# Calculated mean nearest-neighbour distance and band gap for sheets that contain phosphorus

Below are 10 sheets that contain phosphorus with their mean nearest-neighbour distance and band gap, all computed at the r2SCAN level using VASP.

```json
[
  {"crystal": "Ti2PTe2", "mean nearest-neighbour distance (Å)": 2.6051, "band gap (eV)": 0.00},
  {"crystal": "Cr2PTe2", "mean nearest-neighbour distance (Å)": 2.5735, "band gap (eV)": 0.00},
  {"crystal": "V2PTe2", "mean nearest-neighbour distance (Å)": 2.5048, "band gap (eV)": 0.00},
  {"crystal": "SiGe5P6", "mean nearest-neighbour distance (Å)": 2.3186, "band gap (eV)": 1.88},
  {"crystal": "Sb2AsPSe8", "mean nearest-neighbour distance (Å)": 2.3183, "band gap (eV)": 0.75},
  {"crystal": "Mn2AsPS6", "mean nearest-neighbour distance (Å)": 2.2463, "band gap (eV)": 0.17},
  {"crystal": "Sb2AsPS8", "mean nearest-neighbour distance (Å)": 2.1583, "band gap (eV)": 1.24},
  {"crystal": "CrPS4", "mean nearest-neighbour distance (Å)": 2.0994, "band gap (eV)": 1.47},
  {"crystal": "Sb2AsPO8", "mean nearest-neighbour distance (Å)": 1.6762, "band gap (eV)": 4.18},
  {"crystal": "B2PN", "mean nearest-neighbour distance (Å)": 1.5581, "band gap (eV)": 2.10}
]
```

Crystals with a larger band gap tend to have a smaller mean nearest-neighbour distance. SiGe5P6 runs against this trend: its band gap is larger than that of Mn2AsPS6 (1.88 eV against 0.17 eV), yet its mean nearest-neighbour distance, at 2.3186 Å, is larger than the 2.2463 Å of Mn2AsPS6.